### Computed extinction coefficient at 589 nm, refractive index at 193 nm and reflectance at 589 nm, crystals of three elements

Calculated values of extinction coefficient at 589 nm, refractive index at 193 nm and reflectance at 589 nm follow for 19 crystals of three elements. Method: r2SCAN+rVV10. Program: VASP.

```
crystal	structure	extinction coefficient at 589 nm	refractive index at 193 nm	reflectance at 589 nm (%)
Al2PN	Amm2	0.327	2.29	25.4
B2PN	Amm2	0.484	2.18	30.3
Mn3MoO6	R-3	0.582	2.14	10.4
CaAg2S2	P-3m1	0.232	2.13	21.9
Mn3WO6	R-3	1.085	2.10	22.0
BiFeO3	P4mm	0.068	2.08	26.0
ScFeO3	P4mm	0.023	2.04	19.8
Ga2TeS2	I4_1md	0.000	2.04	23.2
Lu2Ge2O5	P-3m1	0.364	1.97	22.3
AgAuS2	C2/m	2.337	1.90	44.0
CsCdF3	cubic perovskite	0.000	1.86	5.3
Ga2PN	Amm2	0.447	1.86	28.8
GeSnO3	R-3	0.000	1.84	14.1
Ge3SnO6	R3	0.000	1.83	13.5
RbCdF3	cubic perovskite	0.000	1.77	4.2
KCdF3	cubic perovskite	0.000	1.74	3.7
SiC2N4	Pn-3m	0.000	1.68	6.7
PdGeTe3	C2/m	2.526	1.57	47.7
CdGeSe	P3m1	4.882	0.91	69.7
```

The refractive index at 193 nm ranges from 0.91 for CdGeSe to 2.29 for Al2PN. The extinction coefficient at 589 nm and the refractive index at 193 nm appear unrelated across this table.